For 10 crystals of space group P4/nmm, the table gives maximum zone-centre phonon frequency without LO shift and Poisson's ratio as calculated with MACE-MPA-0 in MACE.

| crystal | max. phonon at Γ, no LO shift (cm⁻¹) | Poisson's ratio |
|---|---|---|
| CdCoAs | 212.49 | 0.448 |
| YScSb | 217.98 | 0.250 |
| TaNbN | 486.38 | 0.388 |
| Cu2Ag3 | 211.50 | 0.364 |
| TaSiSb | 315.98 | 0.265 |
| HfTaC2 | 635.45 | 0.219 |
| BaMgGa | 202.05 | 0.261 |
| NbVC | 604.10 | 0.275 |
| ZrCoGe2 | 294.08 | 0.253 |
| NiRu2 | 233.11 | 0.269 |

At 635.45 cm⁻¹, the maximum zone-centre phonon frequency without LO shift of HfTaC2 is the highest in the table. At 202.05 cm⁻¹, that of BaMgGa is the lowest. No clear link between maximum zone-centre phonon frequency without LO shift and Poisson's ratio appears in these data. For the 3 crystals that contain tantalum, the mean maximum zone-centre phonon frequency without LO shift is 479.27 cm⁻¹. For the rest it is 282.19 cm⁻¹.